# Crystals that contain magnesium: minimum optical phonon frequency and shear modulus

We tabulate the minimum optical phonon frequency and shear modulus for 14 crystals that contain magnesium. Every entry was calculated. The method is PBEsol, and the program is VASP 6.6.1.

```
crystal      structure  min. optical phonon at Γ (cm⁻¹)  shear modulus (GPa)
Mg2SiGeN4           Pc                              169                93.70
MgZn2BeS4          R3m                               52                30.35
Mg3HgTe2S2        P3m1                               21                13.81
Mg3Zn2CdSe6       P3m1                               23                17.47
MgCd3Se2S2          Cm                               38                16.26
Li2Mg2CO           R3m                              142                50.89
Mg2SnSe3          Immm                               73                33.08
Mg4Te3S             Cm                               38                12.05
Mg2SiSe4        spinel                               64                29.53
MgSiS3             R-3                              151                45.05
Mg3ZnSe4          Cmmm                               46                39.09
Mg3Zn2CdSe6       P31m                               46                17.57
CsMgBi          P4/nmm                               46                11.06
LiMgSb          P4/nmm                               69                26.48
```

The minimum optical phonon frequency mostly grows with the shear modulus. A few crystals may break this pattern. Compare Mg3Zn2CdSe6 (P3m1) with CsMgBi. The shear modulus is higher for Mg3Zn2CdSe6 (P3m1), at 17.47 GPa against 11.06 GPa. The minimum optical phonon frequency of Mg3Zn2CdSe6 (P3m1), 23 cm⁻¹, is nevertheless lower than that of CsMgBi, 46 cm⁻¹. Another exception follows from Mg3ZnSe4 and LiMgSb. For Mg3ZnSe4, the shear modulus is 39.09 GPa. For LiMgSb, it is 26.48 GPa. So Mg3ZnSe4 has the higher shear modulus. The minimum optical phonon frequency of Mg3ZnSe4, however, is lower: 46 cm⁻¹ against 69 cm⁻¹. The 3 crystals that contain silicon have a mean minimum optical phonon frequency of 128 cm⁻¹. The remaining crystals average 54 cm⁻¹. The minimum optical phonon frequency ranges from 21 cm⁻¹ to 169 cm⁻¹. The low end is Mg3HgTe2S2. The high end is Mg2SiGeN4.